Entries: 7 crystals of three elements. Columns: effective hole mass, effective electron mass and band gap, as calculated with vdW-DF-C09 in SIESTA 5.4.2. Before these runs, all structures were relaxed using rev-vdW-DF2.

\begin{tabular}{lrrr}
\hline
crystal & hole mass (mₑ) & electron mass (mₑ) & band gap (eV) \\
\hline
SnBi4Te7 (P-3m1) & 0.1 & 0.1 & 0.4 \\
Ge2TeSe (Pmc2\_1) & 0.3 & 0.2 & 0.4 \\
MoTeSe (Cm) & 1.5 & 0.6 & 0.6 \\
Sn2SeS (Pmn2\_1) & 0.3 & 0.2 & 0.6 \\
Ga2PCl (P-6m2) & 1.0 & 0.7 & 0.8 \\
InBN2 (Amm2) & 1.3 & 0.5 & 1.0 \\
WMoO6 (Pmc2\_1) & 1.7 & 0.8 & 1.2 \\
\hline
\end{tabular}

Crystals with a larger effective electron mass mostly have a larger effective hole mass. The comparison between Ga2PCl and MoTeSe breaks the pattern. The effective electron mass is 0.7 mₑ for Ga2PCl and 0.6 mₑ for MoTeSe, but the effective hole mass of Ga2PCl, 1.0 mₑ, is smaller than the 1.5 mₑ found for MoTeSe.